### Results for films with (10-10) faces that contain sulfur: minimum direct gap, ionisation energy and electron affinity

The table below lists the minimum direct gap, ionisation energy and electron affinity of 11 films with (10-10) faces that contain sulfur. All values were calculated with HSE06 in VASP 6.6.1. Before these calculations, the structures had been relaxed with a different method, PBEsol.

| crystal | crystal structure | film | minimum direct gap (eV) | ionisation energy (eV) | electron affinity (eV) |
|---|---|---|---|---|---|
| Cd4Se3S(10-10) | – | 15 Å, S at the surface | 2.1 | 6.37 | 4.3 |
| HgS(10-10) | P3_221 | 8.3 Å | 2.0 | 6.26 | 4.3 |
| Cd3Se2S(10-10) | – | 11 Å, S at the surface | 2.2 | 6.41 | 4.2 |
| Sn3Se2S(10-10) | P-3m1 | 10.8 Å | 0.5 | 4.64 | 4.1 |
| CdS(10-10) | wurtzite | 14.3 Å | 2.4 | 6.53 | 4.1 |
| Sn2PbSe2S(10-10) | P-3m1 | 14.5 Å | 0.6 | 4.61 | 4.1 |
| Pb6SeS5(10-10) | P-3m1 | 10.9 Å | 1.3 | 5.13 | 3.9 |
| Zn3Se2S(10-10) | – | 10 Å, S at the surface | 3.1 | 6.48 | 3.4 |
| Al2S3(10-10) | R-3c | 5.2 Å | 4.1 | 7.37 | 3.4 |
| ZnS(10-10) | – | 10 Å, S at the surface | 3.5 | 6.64 | 3.1 |
| Zn3TeS2(10-10) | – | 10 Å, Te at the surface | 1.8 | 4.79 | 3.0 |

In this table, a larger minimum direct gap mostly goes along with a higher ionisation energy. This does not hold for Sn2PbSe2S(10-10) and Sn3Se2S(10-10). Although Sn2PbSe2S(10-10) has the larger minimum direct gap of the two (0.6 eV against 0.5 eV), its ionisation energy is lower, at 4.61 eV against 4.64 eV. Looking at the minimum direct gap column, Al2S3(10-10) comes out on top with 4.1 eV and Sn3Se2S(10-10) at the bottom with 0.5 eV.